This section treats 6 crystals that contain scandium. The table gives their band gap, density of states near the Fermi level and density, each computed with PW91 in SIESTA 5.4.2.

| crystal | band gap (eV) | DOS within 0.2 eV of the Fermi level (states/eV per atom) | density (g/cm³) |
|---|---|---|---|
| ScTaIn2As2 (F222) | 0.00 | 0.53 | 8.373 |
| ScAs (rock salt) | 0.00 | 0.13 | 4.809 |
| ScGaAs2 (R-3m) | 0.00 | 0.43 | 5.300 |
| ScCu2 (I4/mmm) | 0.00 | 0.38 | 6.410 |
| ScAg2 (I4/mmm) | 0.00 | 0.41 | 7.692 |
| Sc2PCl3 (P4/mmm) | 0.00 | 0.36 | 2.743 |

- ScTaIn2As2 shows the highest density in the table (8.373 g/cm³), while Sc2PCl3 shows the lowest (2.743 g/cm³).
- The density of states near the Fermi level and the density largely move together: where the density of states near the Fermi level is higher, the density is usually higher too.
- One exception concerns ScGaAs2 and ScCu2: ScGaAs2 has the higher density of states near the Fermi level, 0.43 states/eV per atom compared with 0.38 states/eV per atom, but its density, 5.300 g/cm³, is lower than the 6.410 g/cm³ of ScCu2.